### Electron affinity, minimum direct gap, mean nearest-neighbour distance and ionisation energy of films that contain nitrogen

For this part of the report we calculated the electron affinity, minimum direct gap, mean nearest-neighbour distance and ionisation energy of 20 films that contain nitrogen using PBE in VASP, and the results are collected in the table.

| crystal | crystal structure | film | electron affinity (eV) | minimum direct gap (eV) | mean nearest-neighbour distance (Å) | ionisation energy (eV) |
|---|---|---|---|---|---|---|
| ZrWN2O2(010) | Pc | 10.2 Å | 4.970 | 2.140 | 1.94 | 7.086 |
| GaIn2N3(100) | Cmc2_1 | 5.2 Å | 4.667 | 0.220 | 2.03 | 4.887 |
| B2PN(11-20) | P3m1 | 5.8 Å | 4.405 | 1.074 | 1.57 | 5.269 |
| Ga3InN4(10-10) | – | 11 Å, In at the surface | 4.376 | 0.391 | 1.96 | 4.767 |
| BN(110) | – | 9 Å, B at the surface | 4.346 | 2.704 | 1.53 | 6.649 |
| ZnSiN2(11-20) | R3m | 9.3 Å | 4.275 | 1.130 | 1.77 | 5.404 |
| Ga2PN(11-20) | – | 8 Å, N at the surface | 4.258 | 0.834 | 2.04 | 5.091 |
| Al2Ga3InN6(100) | – | 10 Å, In at the surface | 4.028 | 1.424 | 1.91 | 5.450 |
| In2PN(11-20) | P3m1 | 3.9 Å | 3.814 | 1.608 | 2.18 | 5.322 |
| Sc3In2N5(110) | I4/mmm | 4.6 Å | 3.578 | 0.545 | 2.19 | 4.084 |
| Sc5InN6(100) | C2/m | 13.7 Å | 3.539 | 0.255 | 2.23 | 3.794 |
| Y2Sc3N5(010) | Immm | 7.0 Å | 3.098 | 0.231 | 2.27 | 3.329 |
| Y2ScInN4(010) | Cm | 6.8 Å | 3.047 | 0.730 | 2.15 | 3.776 |
| Sc4InN5(100) | I4/m | 3.6 Å | 2.996 | 0.893 | 2.12 | 3.889 |
| LiAgSi4N6(110) | – | 9 Å, Ag at the surface | 2.779 | 2.699 | 1.78 | 4.660 |
| SrMg2N2(11-20) | P-3m1 | 3.6 Å | 2.638 | 0.488 | 2.11 | 3.126 |
| AlBN2(11-20) | – | 9 Å, N at the surface | 2.568 | 2.549 | 1.60 | 5.037 |
| ScN(110) | rock salt | 6.4 Å | 2.521 | 1.135 | 2.08 | 3.500 |
| ScGaN2(11-20) | P3m1 | 6.8 Å | 2.518 | 1.972 | 1.95 | 4.443 |
| Sc2AlN3(001) | C2/m | 5.9 Å | 1.659 | 1.740 | 1.97 | 3.399 |

When we compare the mean nearest-neighbour distance with the minimum direct gap, we see that a larger mean nearest-neighbour distance usually comes with a smaller minimum direct gap. One case that goes against this is In2PN(11-20) compared with Ga3InN4(10-10). With a mean nearest-neighbour distance of 2.18 Å against 1.96 Å, In2PN(11-20) has the larger mean nearest-neighbour distance, but its minimum direct gap of 1.608 eV is larger than the 0.391 eV of Ga3InN4(10-10). Although ZnSiN2(11-20) and LiAgSi4N6(110) are very close in mean nearest-neighbour distance, at 1.77 Å and 1.78 Å, their minimum direct gaps of 1.130 eV and 2.699 eV are far apart.